Calculated values of volume per atom and density of states near the Fermi level for 15 crystals of two elements are collected in the table. All calculations used RPBE and were run in VASP 6.6.1.

| crystal | volume per atom (Å³) | DOS within 0.2 eV of the Fermi level (states/eV per atom) |
|---|---|---|
| SiC (NiAs type) | 8.580 | 0.11 |
| ScSb (rock salt) | 26.322 | 0.18 |
| Li3Al2 (R-3m) | 16.604 | 0.20 |
| WO2 (P4_2/mnm) | 11.493 | 0.27 |
| AlPd (CsCl type) | 14.857 | 0.32 |
| TiH2 (I4/mmm) | 7.349 | 0.44 |
| CoSi (Pnma) | 11.849 | 0.48 |
| HfSi (Cmmm) | 18.055 | 0.48 |
| Al2Sn (P6_222) | 21.277 | 0.51 |
| NbO2 (P4_2/mnm) | 12.173 | 0.53 |
| VO2 (P4_2/mnm) | 10.221 | 0.53 |
| VC (rock salt) | 9.137 | 0.59 |
| TaAg (Cmmm) | 18.323 | 0.71 |
| AlRu (CsCl type) | 13.762 | 0.83 |
| MgO2 (rutile) | 12.229 | 1.74 |

Across the table, the density of states near the Fermi level varies without evident dependence on the volume per atom. NbO2 and MgO2 have nearly the same volume per atom, 12.173 Å³ and 12.229 Å³, but clearly different values of density of states near the Fermi level, 0.53 states/eV per atom and 1.74 states/eV per atom.

Because RPBE usually overestimates volumes slightly, the resulting densities are slightly low.